## Calculated volume per atom, Poisson's ratio and minimum direct gap for crystals that contain nitrogen

The values in this table are volume per atom, Poisson's ratio and minimum direct gap for 8 crystals that contain nitrogen, calculated in VASP at the PBEsol level.

| crystal | volume per atom (Å³) | Poisson's ratio | minimum direct gap (eV) |
|---|---|---|---|
| ScAl2GaN4 (R-3m) | 9.313 | 0.214 | 2.1 |
| Sc3GaN4 (C2/m) | 10.805 | 0.242 | 1.2 |
| YSc2GaN4 (Pmmm) | 11.600 | 0.255 | 0.5 |
| GaIn2N3 (I4/mmm) | 11.649 | 0.252 | 1.0 |
| Ga3InN4 (P-4m2) | 12.309 | 0.283 | 0.9 |
| Sc5AlN6 (P-6m2) | 12.693 | 0.316 | 1.4 |
| Al3P2N (Cmc2_1) | 16.325 | 0.288 | 2.0 |
| Sr2ZnN2 (I4/mmm) | 18.613 | 0.279 | 0.8 |

At the top end of the Poisson's ratio column sits Sc5AlN6 with 0.316. At the bottom end sits ScAl2GaN4 with 0.214. Crystals with a higher Poisson's ratio tend to have a larger volume per atom as well, though this is a tendency rather than a strict rule. Sc5AlN6 and Sr2ZnN2 are a case where the trend breaks. Although Sc5AlN6 has the higher Poisson's ratio, at 0.316 versus 0.279, its volume per atom is smaller, at 12.693 Å³ versus 18.613 Å³.